For 18 films with (111) faces, the table gives the surface energy, minimum direct gap and electron affinity as calculated with PBE in VASP.

```
crystal        crystal structure    film  surface energy (J/m²)  minimum direct gap (eV)  electron affinity (eV)
Cu2O(111)                  Pn-3m   7.5 Å                    0.8                    0.545                   4.311
CeO2(111)               fluorite   9.5 Å                    0.7                    1.867                   4.491
Mg2Ge(111)          antifluorite   7.4 Å                    0.6                    0.733                   2.708
Mg3P2(111)                 Pn-3m   7.0 Å                    0.4                    1.351                   2.906
CaF2(111)               fluorite  15.9 Å                    0.4                    6.865                   1.400
Li2S(111)           antifluorite  13.2 Å                    0.3                    3.599                   1.064
SrH2(111)               fluorite  10.2 Å                    0.3                    2.970                   2.498
PbF2(111)               fluorite   6.9 Å                    0.2                    4.606                   2.125
K2S(111)            antifluorite   8.6 Å                    0.2                    2.104                   1.189
K2PdCl6(111)               Fm-3m  11.5 Å                    0.1                    1.327                   5.538
K2PtCl6(111)               Fm-3m  17.3 Å                    0.1                    1.886                   4.806
Rb2TiCl6(111)              Fm-3m   5.9 Å                    0.1                    2.303                   4.466
K2PtBr6(111)               Fm-3m  18.3 Å                    0.1                    1.298                   4.975
Rb2SnBr6(111)              Fm-3m  12.7 Å                    0.0                    1.523                   4.867
Rb2TeCl6(111)              Fm-3m  12.2 Å                    0.0                    2.832                   3.510
Cs2SnI6(111)               Fm-3m  13.9 Å                    0.0                    0.491                   5.229
Tl2SnCl6(111)              Fm-3m   5.9 Å                    0.0                    2.793                   4.589
TeS3(111)                  Im-3m   9.6 Å                   -0.2                    0.442                   5.332
```

K2PdCl6(111) shows the largest electron affinity in the table, at 5.538 eV, while Li2S(111) has the smallest, at 1.064 eV. In most cases, a larger electron affinity goes together with a smaller minimum direct gap. One departure is seen for K2PtCl6(111), whose electron affinity of 4.806 eV is larger than the 2.708 eV of Mg2Ge(111), while its minimum direct gap of 1.886 eV is larger than the 0.733 eV of Mg2Ge(111). For the 3 crystals that contain tin, the mean electron affinity is 4.895 eV. For all others it is 3.421 eV.